## Results for point defects in crystals that contain niobium: defect formation energy and density of states near the Fermi level

For 12 point defects in crystals that contain niobium, the defect formation energy and density of states near the Fermi level were calculated in GPAW 26.7.0 at the r2SCAN level and are listed in the table.

| crystal | crystal structure | defect | defect formation energy (eV) | DOS within 0.4 eV of the Fermi level (states/eV per atom) |
|---|---|---|---|---|
| Nb3Pb | Pm-3n | Pb vacancy, cell of 31 atoms | 3.84 | 1.12 |
| NbAl10Mo | P312 | Al vacancy (site 5 of 5), cell of 35 atoms | 2.45 | 0.47 |
| TiNbAl6 | C2/m | Al vacancy (next to 8 Al, 2 Nb and 2 Ti), cell of 23 atoms | 2.56 | 0.45 |
| Ta2NbVC4 | Pmm2 | Nb-on-C antisite (site 4 of 4), cell of 32 atoms | 4.91 | 0.38 |
| Ti2Ta2NbVC6 | Amm2 | C vacancy (site 3 of 6), cell of 23 atoms | 0.70 | 0.36 |
| Ta3NbSiC3 | Immm | Ta vacancy (next to 5 C and 1 Si), cell of 31 atoms | 1.29 | 0.35 |
| Nb4AsP3 | Pmm2 | P vacancy (site 3 of 3), cell of 31 atoms | 4.41 | 0.34 |
| Ti3NbAl2C2 | P3m1 | Nb-on-Ti antisite (site 3 of 3), cell of 32 atoms | 0.11 | 0.33 |
| Nb2CN | R-3m | C-on-N antisite, cell of 28 atoms | 1.05 | 0.32 |
| TiNbC2 | P4/mmm | B interstitial, cell of 33 atoms | 2.72 | 0.31 |
| TaNb2C3 | I4/mmm | C-on-Nb antisite, cell of 30 atoms | 7.60 | 0.27 |
| ZrNbC2 | R-3m | Zr vacancy, cell of 27 atoms | 6.60 | 0.23 |

Across the table the defect formation energy ranges from 0.11 eV for the Nb-on-Ti antisite in Ti3NbAl2C2 to 7.60 eV for the C-on-Nb antisite in TaNb2C3. We see no clear link between the defect formation energy and the density of states near the Fermi level among these crystals. Crystals that contain titanium (4 of them) average 1.52 eV in defect formation energy, compared with 4.02 eV for the remaining entries.

Only neutral defects are considered. Their energies assume atoms are exchanged with the pure elements.